### Calculated density and Poisson's ratio for crystals that contain calcium

We calculated the density and Poisson's ratio of 8 crystals that contain calcium with PET-MAD-S 1.6, using UPET. The results are summarized in the table.

```
crystal             density (g/cm³)  Poisson's ratio
CaBi3 (Cu3Au type)            9.040           0.4433
CaPb2 (Pnma)                  8.156           0.3811
CaPbF4 (R-3m)                 5.790           0.3316
CaSnNCl (R3m)                 4.012           0.2935
Ba7CaPb16 (Pm)                7.988           0.2746
Ca4ZnBi (P4mm)                3.748           0.2313
Ca12As3PN4 (Pm)               3.107           0.2219
CaO (rock salt)               3.371           0.2094
```

Among these crystals, CaBi3 has the highest Poisson's ratio (0.4433) and CaO the lowest (0.2094). Crystals with a higher density tend to have a higher Poisson's ratio as well. The trend does not hold for Ba7CaPb16 and CaPbF4. Although Ba7CaPb16 has a higher density (7.988 g/cm³ versus 5.790 g/cm³), its Poisson's ratio is lower, at 0.2746 compared with 0.3316.